## Films with (110) faces that contain palladium, calculated mean nearest-neighbour distance and work function

Below are calculated values of the mean nearest-neighbour distance and work function for 8 films with (110) faces that contain palladium. The method throughout was PBE, run in SIESTA 5.4.2.

| crystal | crystal structure | film | mean nearest-neighbour distance (Å) | work function (eV) |
|---|---|---|---|---|
| Zr4Zn2CoPd(110) | – | 10 Å, Co at the surface | 2.730 | 3.67 |
| Zr2ZnPd(110) | – | 10 Å, Pd at the surface | 2.864 | 3.94 |
| Zr4Zn2AuPd(110) | – | 10 Å, Au at the surface | 2.869 | 4.02 |
| Zr4Zn2PdPt(110) | – | 10 Å, Pt at the surface | 2.828 | 4.04 |
| Al4Cu2AgPd(110) | – | 8 Å, Pd at the surface | 2.586 | 4.24 |
| Co3PdPt2(110) | – | 11 Å, Pd at the surface | 2.576 | 4.52 |
| AlPd(110) | CsCl type | 8.6 Å | 2.602 | 4.59 |
| PdF4(110) | I4_1md | 9.3 Å | 1.915 | 8.53 |

Work function runs from 3.67 eV for Zr4Zn2CoPd(110) up to 8.53 eV for PdF4(110). Where the work function is larger, the mean nearest-neighbour distance is mostly smaller, though not in every case.

Compare Zr4Zn2AuPd(110) and Zr4Zn2CoPd(110). Although Zr4Zn2AuPd(110) has the larger work function (4.02 eV, with 3.67 eV for Zr4Zn2CoPd(110)), its mean nearest-neighbour distance is larger, at 2.869 Å against 2.730 Å. Mean work function: 3.92 eV for the 4 crystals that contain zirconium, 5.47 eV for all the others.